This log entry collects the band gap, mean nearest-neighbour distance and formation energy of 10 crystals that contain oxygen, calculated at the LAK level in VASP 6.6.1. The mean atomic mass follows from the formula alone and is not an output of the runs.

```
crystal           band gap (eV)  mean atomic mass (u)  mean nearest-neighbour distance (Å)  formation energy (eV/atom)
BeSeO4 (I-4)                5.1                  25.3                                 1.63                       -1.48
Ba2WMoO6 (Fm-3m)            0.0                  65.0                                 2.19                       -2.74
Li4SiO4 (Cmcm)              6.4                  13.3                                 1.78                       -2.59
SnPbSO2 (P4/mmm)            0.0                  78.0                                 2.33                       -1.16
CaZnO2 (P3m1)               2.1                  34.4                                 2.05                       -2.35
Zr2HfTiO8 (C2/m)            3.0                  44.7                                 2.03                       -3.71
BaSrPb2O6 (Imm2)            0.5                  73.5                                 2.28                       -1.99
BaSrScBiO6 (R3)             2.3                  57.5                                 2.23                       -2.70
CdMoSnO6 (P312)             2.3                  47.0                                 2.00                       -1.88
ScAl2InO6 (R3)              4.3                  31.0                                 1.93                       -3.08
```

There is a general tendency for a higher mean atomic mass to come with a larger mean nearest-neighbour distance. Not every pair follows the tendency. The mean atomic mass of CdMoSnO6 is higher than that of CaZnO2 (47.0 u versus 34.4 u), while its mean nearest-neighbour distance of 2.00 Å is smaller than the 2.05 Å of CaZnO2. Of all entries, SnPbSO2 comes out with the largest mean nearest-neighbour distance (2.33 Å) and BeSeO4 with the smallest mean nearest-neighbour distance (1.63 Å).